Results for crystals of space group P4/mmm: minimum optical phonon frequency, mean nearest-neighbour distance, density of states near the Fermi level and maximum zone-centre phonon frequency without LO shift

The table below contains 13 crystals of space group P4/mmm, together with their minimum optical phonon frequency, mean nearest-neighbour distance, density of states near the Fermi level and maximum zone-centre phonon frequency without LO shift as calculated in VASP with AM05.

| crystal | min. optical phonon at Γ (cm⁻¹) | mean nearest-neighbour distance (Å) | DOS within 0.2 eV of the Fermi level (states/eV per atom) | max. phonon at Γ, no LO shift (cm⁻¹) |
|---|---|---|---|---|
| HfNb3 | 91 | 2.85 | 1.48 | 205 |
| HfTa | 67 | 2.90 | 1.34 | 99 |
| TaNb | 120 | 2.74 | 1.15 | 193 |
| Y2Sc2O | 129 | 2.50 | 1.09 | 422 |
| TaNbRu2 | 110 | 2.69 | 0.87 | 208 |
| TiRu2Mo | 135 | 2.61 | 0.73 | 285 |
| NbAlCu2 | 152 | 2.57 | 0.63 | 298 |
| In2Pd | 69 | 2.80 | 0.38 | 175 |
| Ga2PdPt | 58 | 2.66 | 0.35 | 201 |
| NbAlRu2 | 160 | 2.64 | 0.31 | 377 |
| In2Ir | 90 | 2.78 | 0.29 | 203 |
| AlCu2W | 134 | 2.55 | 0.25 | 310 |
| GaH2F | 99 | 1.78 | 0.06 | 1714 |

Crystals with a higher minimum optical phonon frequency tend to have a higher maximum zone-centre phonon frequency without LO shift as well. One exception concerns TiRu2Mo and GaH2F. The minimum optical phonon frequency is higher for TiRu2Mo (135 cm⁻¹) than for GaH2F (99 cm⁻¹), while the maximum zone-centre phonon frequency without LO shift of TiRu2Mo, at 285 cm⁻¹, is lower than that of GaH2F, at 1714 cm⁻¹. The mean minimum optical phonon frequency is 149 cm⁻¹ for the 3 crystals that contain aluminium and 97 cm⁻¹ for the others.